### Calculated maximum gap near the Fermi level, maximum atomic spin moment and change in volume per atom of nitrogen-doped crystals

Below are calculated values of maximum gap near the Fermi level, maximum atomic spin moment and change in volume per atom for 18 nitrogen-doped crystals. The calculations used r2SCAN in the unnamed code.

| crystal | crystal structure | defect | max. gap near the Fermi level (eV) | max. spin moment of an atom (μB) | change in volume (%) |
|---|---|---|---|---|---|
| AuO | P2_1/c | N-doped, cell of 32 atoms | 0.203 | 0.6 | 0.425 |
| ZnCr2O4 | I4_1/amd | N-doped, cell of 28 atoms | 1.569 | 2.4 | -0.257 |
| LaYGeO5 | Pc | N-doped, cell of 32 atoms | 2.018 | 0.6 | 1.276 |
| InBO3 | R-3c | N-doped, cell of 40 atoms | 2.021 | 0.5 | 0.587 |
| CsBe2BO3F2 | R32 | N-doped, cell of 36 atoms | 3.734 | 0.4 | 0.535 |
| Ta2O5 | Cmmm | N-doped, +1.5% biaxial strain in the (001) plane, cell of 28 atoms | 1.921 | 0.6 | 0.138 |
| ZnAlInSe4 | I-4 | N-doped, cell of 35 atoms | 1.319 | 0.6 | -2.282 |
| Ga3InO6 | Cm | N-doped, cell of 30 atoms | 2.228 | 0.7 | 0.825 |
| MnIn2O4 | spinel | N-doped, cell of 28 atoms | 0.340 | 4.1 | -0.755 |
| GaInCu2O4 | P-6m2 | N-doped, cell of 48 atoms | 0.509 | 0.2 | 0.116 |
| TiSiC2 | R3m | N-doped, cell of 48 atoms | 0.518 | 0.1 | -0.352 |
| MgZnO2 | P3m1 | N-doped, cell of 36 atoms | 1.140 | 0.5 | 0.459 |
| Li3AsO4 | Pmn2_1 | N-doped, cell of 32 atoms | 2.575 | 0.6 | 0.983 |
| LiNbO3 | R3c | N-doped, cell of 40 atoms | 1.603 | 0.6 | 0.564 |
| SrWO4 | I4_1/a | N-doped, cell of 24 atoms | 2.860 | 0.6 | 0.813 |
| LuScSi2O7 | C2 | N-doped, cell of 33 atoms | 2.546 | 0.5 | 0.887 |
| MnAlO3 | P-1 | N-doped, cell of 30 atoms | 1.044 | 3.2 | -0.848 |
| ZrO2 | I4_1/amd | N-doped, cell of 30 atoms | 2.187 | 0.6 | 0.633 |

Of all entries, N-doped CsBe2BO3F2 shows the largest maximum gap near the Fermi level (3.734 eV). The smallest maximum gap near the Fermi level belongs to N-doped AuO (0.203 eV). Sorting by maximum gap near the Fermi level roughly sorts by change in volume per atom in the same direction. The match is not exact. N-doped CsBe2BO3F2 and N-doped LaYGeO5 do not fit the tendency. The maximum gap near the Fermi level is 3.734 eV for N-doped CsBe2BO3F2 and 2.018 eV for N-doped LaYGeO5. The change in volume per atom is 0.535 % for N-doped CsBe2BO3F2 and 1.276 % for N-doped LaYGeO5, so the change in volume per atom of N-doped CsBe2BO3F2 is smaller. N-doped ZnAlInSe4 too goes against the tendency when set beside N-doped AuO. It has the larger maximum gap near the Fermi level of the two, 1.319 eV compared with 0.203 eV for N-doped AuO. Its change in volume per atom, -2.282 %, is smaller than the 0.425 % found for N-doped AuO.